# Density of states near the Fermi level and Fermi velocity calculated for crystals that contain gallium

For 10 crystals that contain gallium, we calculated the density of states near the Fermi level and Fermi velocity with WC, using FLEUR MaX-R8.1. The results are collected in the table below. Prior to these calculations, the structures were relaxed with PBE. Unlike the other columns, the mean atomic mass is fixed by the formula and was not calculated.

| crystal | structure | DOS within 0.2 eV of the Fermi level (states/eV per atom) | mean Fermi velocity (×10⁵ m/s) | mean atomic mass (u) |
|---|---|---|---|---|
| LiGaTeS | P3m1 | 0.25 | 4.9 | 59.1 |
| GaCdGeH | P3m1 | 0.25 | 9.3 | 63.9 |
| ZrGa3 | I4/mmm | 0.29 | 7.2 | 75.1 |
| Li2GaPt | F-43m | 0.35 | 8.4 | 69.7 |
| GaAs | NiAs type | 0.45 | 8.6 | 72.3 |
| Ga2Co | P4/mmm | 0.45 | 5.0 | 66.1 |
| GaTlBi2 | P4/mmm | 0.48 | 7.0 | 173.0 |
| GaBi | R-3m | 0.57 | 11.0 | 139.4 |
| GaPd3 | Cu3Au type | 0.91 | 3.1 | 97.2 |
| La2GaCd | Amm2 | 1.05 | 2.4 | 115.0 |

As a rule, though not without exceptions, the crystals with the higher densities of states near the Fermi level also show the higher mean atomic masses. Compared with ZrGa3, Ga2Co has a higher density of states near the Fermi level (0.45 states/eV per atom versus 0.29 states/eV per atom) but a mean atomic mass that is lower (66.1 u versus 75.1 u), contrary to the general tendency.